# Films that contain aluminium, ionisation energy, band gap and electron affinity

The table below lists ionisation energy, band gap and electron affinity for 6 films that contain aluminium, all calculated with HSE06@PBE in GPAW. The structures used here were relaxed with PBEsol first.

| crystal | crystal structure | film | ionisation energy (eV) | band gap (eV) | electron affinity (eV) |
|---|---|---|---|---|---|
| LiAlO2(11-20) | R-3m | 4.2 Å | 6.541 | 4.2 | 2.4 |
| Al5As2P3(100) | Imm2 | 3.9 Å | 6.348 | 2.9 | 3.5 |
| Al3SbAs2(100) | Imm2 | 4.1 Å | 5.844 | 2.5 | 3.4 |
| Al2AsP(010) | Pmc2_1 | 20.4 Å | 5.788 | 2.1 | 3.7 |
| NaLiAl2Se4(100) | C222_1 | 9.1 Å | 5.282 | 2.0 | 3.2 |
| Al3In2AsP4(100) | Imm2 | 6.0 Å | 5.854 | 1.1 | 4.7 |

On the whole, crystals with a higher ionisation energy also have a larger band gap, though not every pair follows this. Al3In2AsP4(100) and Al2AsP(010) don't fit this. The ionisation energy of Al3In2AsP4(100) is higher (5.854 eV vs. 5.788 eV), but its band gap of 1.1 eV is smaller than the 2.1 eV of Al2AsP(010). The ionisation energy of LiAlO2(11-20) is highest in the table at 6.541 eV, while that of NaLiAl2Se4(100) is lowest at 5.282 eV. A close match in ionisation energy doesn't mean a close band gap. Compare Al3SbAs2(100) (5.844 eV, 2.5 eV) with Al3In2AsP4(100) (5.854 eV, 1.1 eV).